## Crystals that contain cobalt: basal-plane Drude plasma energy, Debye temperature and formation energy

The basal-plane Drude plasma energy, Debye temperature and formation energy of 12 crystals that contain cobalt in this table come from PBEsol calculations in the unnamed code.

\begin{tabular}{lrrrr}
\hline
crystal & structure & basal-plane Drude plasma energy (eV) & elastic Debye temperature (K) & formation energy (eV/atom) \\
\hline
ZrCo2Si2 & I4/mmm & 3.69 & 590.3 & -0.8909 \\
Al3CoNiRh & P4mm & 4.85 & 537.2 & -0.7751 \\
HfAlCoRh & P4mm & 4.41 & 335.2 & -0.7146 \\
Al3CoNiRu & P3m1 & 4.34 & 550.0 & -0.6489 \\
Al3CoRh & P3m1 & 5.36 & 489.2 & -0.6165 \\
Al2CoRu & P4/mmm & 5.34 & 577.9 & -0.6161 \\
NbAlCoRh & P4mm & 5.36 & 482.1 & -0.5702 \\
TaAlCoRu & P4mm & 4.28 & 407.5 & -0.4956 \\
AlCo2Ge2 & P-3m1 & 4.29 & 445.9 & -0.3614 \\
TaCo2Ru & P4/mmm & 5.04 & 467.5 & -0.2330 \\
CoAuSn4 & P4/mmm & 4.95 & 196.4 & -0.1302 \\
TiCoAg2 & P4mm & 3.86 & 280.8 & -0.0348 \\
\hline
\end{tabular}

No clear trend links the basal-plane Drude plasma energy to the Debye temperature in these crystals. Split by whether they contain rhodium, the crystals give mean basal-plane Drude plasma energy values of 5.00 eV (4 crystals) and 4.47 eV (the rest).